### Crystals that contain sulfur: calculated mean nearest-neighbour distance and density

In a series of VASP 6.6.1 calculations with r2SCAN, the mean nearest-neighbour distance and density were determined for 13 crystals that contain sulfur, and the table summarizes the outcome. No calculation was needed for the mean atomic mass, which is obtained directly from the chemical formula.

```
crystal             mean nearest-neighbour distance (Å)  density (g/cm³)  mean atomic mass (u)
MgTiS3 (P1)                                      2.3709             2.79                 33.67
MgZn2S3 (Cc)                                     2.3503             3.39                 41.87
Al4Cu4TeSe3S4 (P1)                               2.3383             4.32                 53.43
CdCu2GeS4 (P1)                                   2.2960             4.61                 55.05
Ga4In3AgS8 (P4/m)                                2.4375             4.54                 61.73
ZnSnS2 (P-4m2)                                   2.4703             4.02                 62.05
CuAgHgGeS4 (Ama2)                                2.3128             5.45                 71.61
Ge4SnTe2S3 (I4mm)                                2.6213             4.97                 76.06
SnPbSO2 (P4/mmm)                                 2.3083             7.68                 77.99
Sn4Te3S5 (R3m)                                   2.6793             5.05                 84.83
Cd5Se3S2 (C2/m)                                  2.7473             6.52                 86.31
CsLuSeS (P2_1/m)                                 2.9358             5.87                104.73
HgPb2S3 (Immm)                                   2.8178             7.93                118.53
```

On the whole, the mean atomic mass is higher where the mean nearest-neighbour distance is larger, even if not every pair of crystals follows this pattern. An exception to the trend appears when MgTiS3 is compared with SnPbSO2. The mean nearest-neighbour distance of MgTiS3, 2.3709 Å, is larger than that of SnPbSO2, 2.3083 Å, and still its mean atomic mass is lower, 33.67 u against 77.99 u. Within the table, CsLuSeS has the largest mean nearest-neighbour distance, at 2.9358 Å, while CdCu2GeS4 has the smallest, at 2.2960 Å.